Here are 10 crystals that contain aluminium. For each one the table gives the volume per atom, elastic constant C12 and shear modulus. These are calculated values, from SevenNet-0+D3(BJ) runs in SevenNet.

| crystal | structure | volume per atom (Å³) | C12 (GPa) | shear modulus (GPa) |
|---|---|---|---|---|
| AlInO3 | R3c | 10.326 | 149.27 | 87 |
| Al4Se3S | P3m1 | 24.017 | 24.44 | 13 |
| Al2SeS | P-6m2 | 22.791 | 22.34 | 13 |
| Al2GaIn4P7 | R3m | 23.101 | 54.37 | 26 |
| Al2SeS | R3m | 22.745 | 21.88 | 13 |
| ZnAl2SiAs4 | I-42m | 22.250 | 58.99 | 26 |
| YScAl2O6 | P-3m1 | 11.123 | 135.43 | 87 |
| Al2BiAs | P-4m2 | 26.740 | 42.24 | 17 |
| GaAlAs2 | R3m | 22.824 | 50.01 | 30 |
| MgZnAl4O8 | F-43m | 9.546 | 151.52 | 90 |

On the whole, a crystal with a higher elastic constant C12 also has a higher shear modulus. This is a tendency, not a law. ZnAl2SiAs4 and GaAlAs2 break the pattern. With 58.99 GPa against 50.01 GPa, ZnAl2SiAs4 has the higher elastic constant C12. Its shear modulus of 26 GPa is lower than the 30 GPa of GaAlAs2. MgZnAl4O8 has the highest elastic constant C12 in the table, at 151.52 GPa. Al2SeS (R3m) has the lowest elastic constant C12, at 21.88 GPa.